Calculated volume per atom, maximum zone-centre phonon frequency without LO shift, Fermi velocity and density for crystals that contain titanium

The table lists volume per atom, maximum zone-centre phonon frequency without LO shift, Fermi velocity and density for 6 crystals that contain titanium. All values were calculated with PBEsol in VASP 6.6.1.

| crystal | volume per atom (Å³) | max. phonon at Γ, no LO shift (cm⁻¹) | mean Fermi velocity (×10⁵ m/s) | density (g/cm³) |
|---|---|---|---|---|
| TiIn (CsCl type) | 18.6 | 217.82 | 2.367 | 7.3 |
| TiInP2 (P4/mmm) | 18.0 | 312.26 | 5.223 | 5.2 |
| TiAu (CsCl type) | 16.7 | 138.90 | 2.726 | 12.2 |
| TiAl (CsCl type) | 15.7 | 322.63 | 2.717 | 4.0 |
| Ti2AlCu (P4mm) | 14.8 | 295.18 | 2.542 | 5.2 |
| TiInFeCo (F-43m) | 13.3 | 250.48 | 2.173 | 8.7 |

The density ranges from 4.0 g/cm³ for TiAl to 12.2 g/cm³ for TiAu. Sort the crystals by density. The maximum zone-centre phonon frequency without LO shift then mostly falls along the list. So a higher density tends to go with a lower maximum zone-centre phonon frequency without LO shift. The tendency does not hold for TiInFeCo and TiIn. The density is 8.7 g/cm³ for TiInFeCo and 7.3 g/cm³ for TiIn. The maximum zone-centre phonon frequency without LO shift is 250.48 cm⁻¹ for TiInFeCo and 217.82 cm⁻¹ for TiIn, so higher for TiInFeCo.